## Volume per atom, transverse speed of sound and Poisson's ratio in a set of crystals of the CsCl type that contain cobalt

The table below lists the volume per atom, transverse speed of sound and Poisson's ratio of 12 crystals of the CsCl type that contain cobalt, all calculated with PET-OMat-S in UPET 0.3.1.

```
crystal  volume per atom (Å³)  transverse speed of sound (km/s)  Poisson's ratio
AlCo                    11.59                             4.067            0.258
TiCo                    13.26                             3.046            0.314
InCo                    15.25                             2.189            0.334
NbCo                    14.79                             2.300            0.383
CoSn                    15.70                             1.350            0.429
GaCo                    11.98                             2.559            0.347
MnCo                    11.58                             3.435            0.257
HfCo                    15.75                             2.211            0.313
FeCo                    11.48                             3.078            0.308
ScCo                    15.20                             3.082            0.296
TaCo                    14.56                             1.899            0.383
CoGe                    12.53                             1.526            0.434
```

Of the crystals in the table, CoGe has the highest Poisson's ratio, at 0.434, and MnCo has the lowest Poisson's ratio, at 0.257. The transverse speed of sound and the Poisson's ratio mostly move in opposite directions here. NbCo and InCo go against this. Although NbCo has the higher transverse speed of sound of the two, 2.300 km/s against 2.189 km/s, its Poisson's ratio is higher, 0.383 against 0.334. A similar exception appears for GaCo and HfCo. Here the transverse speed of sound of GaCo is higher, 2.559 km/s against 2.211 km/s for HfCo, but the Poisson's ratio of GaCo is higher: 0.347 compared with 0.313. The series AlCo 0.258, GaCo 0.347, InCo 0.334 swaps one element for the next one down its group, and the Poisson's ratio goes up at some steps and down at others.